The density and volume per atom below were calculated for 14 crystals that contain nickel with PBE, using the unnamed plane-wave code. Mean atomic masses come from the formulas, not from the calculations.

```
crystal         structure  density (g/cm³)  volume per atom (Å³)  mean atomic mass (u)
NiMoP2           P6_3/mmc             6.63                13.571                 54.15
Fe7Co5Ni2            Cmmm             8.26                11.536                 57.35
Ni3Pd2PtIr2Si4         Pm            11.27                13.266                 90.06
Co5Ni3Si3Ge5           Pm             7.41                12.855                 57.38
Al3NiAg              P3m1             5.18                15.883                 49.50
VCo4Ni3Si4             Pm             7.16                11.111                 47.92
NaLaNi2O4            Amm2             5.30                13.453                 42.91
ZrNi6Si3Ge3         P-6m2             7.27                13.099                 57.35
GaNi5Hg4             P4/m            12.85                15.059                116.55
NiAgRu               Fmm2            10.21                14.514                 89.21
Ni3Cu3Ir2            P2/c            12.51                12.463                 93.89
Fe4CoNi              Amm2             8.13                11.607                 56.83
ZnNi4                R-3m             8.77                11.361                 60.03
Co4NiCu3               P2             8.91                11.299                 60.63
```

Al3NiAg has the largest volume per atom in the table, 15.883 Å³, and VCo4Ni3Si4 the smallest volume per atom, 11.111 Å³. In this table, volume per atom and density show no clear relation.

The density follows from the mean atomic mass over the volume per atom, in u per Å³, times 1.6605 for g/cm³. The 5 crystals that contain cobalt have a mean volume per atom of 11.682 Å³, the others one of 13.630 Å³. Similar volume per atom does not mean similar density: Ni3Pd2PtIr2Si4 and NaLaNi2O4 have 13.266 Å³ and 13.453 Å³, but 11.27 g/cm³ and 5.30 g/cm³.